For 6 crystals that contain titanium, the table gives the density, density of states near the Fermi level, net spin moment per atom and degree of spin polarisation near the Fermi level as calculated with optB86b-vdW using VASP 6.6.1.

```
crystal            density (g/cm³)  DOS within 0.2 eV of the Fermi level (states/eV per atom)  net moment per atom (μB)  degree of spin polarisation (%)
TiTeS (P-6m2)                  5.1                                                      0.740                       0.0                             25.7
TiCu7 (Fm-3m)                  8.3                                                      0.739                       0.1                             53.5
Ba2TiRuO6 (Fm-3m)              6.7                                                      0.270                       0.2                             69.8
TiSnH6 (Fm-3m)                 2.7                                                      0.928                       0.2                             83.9
SrTi2Si2 (P-3m1)               3.4                                                      0.849                       0.3                             45.0
TiCrN2 (P4/mmm)                5.8                                                      0.365                       0.6                              9.1
```

At 0.928 states/eV per atom, the density of states near the Fermi level of TiSnH6 is the highest in the table. That of Ba2TiRuO6, at 0.270 states/eV per atom, is the lowest. Crystals with a higher density of states near the Fermi level tend to have a lower density, though not in every case. One exception is TiCu7. It has a higher density of states near the Fermi level than Ba2TiRuO6, 0.739 states/eV per atom against 0.270 states/eV per atom, but a higher density, 8.3 g/cm³ against 6.7 g/cm³. With almost equal density of states near the Fermi level, 0.740 states/eV per atom for TiTeS and 0.739 states/eV per atom for TiCu7, the two differ clearly in density: 5.1 g/cm³ against 8.3 g/cm³.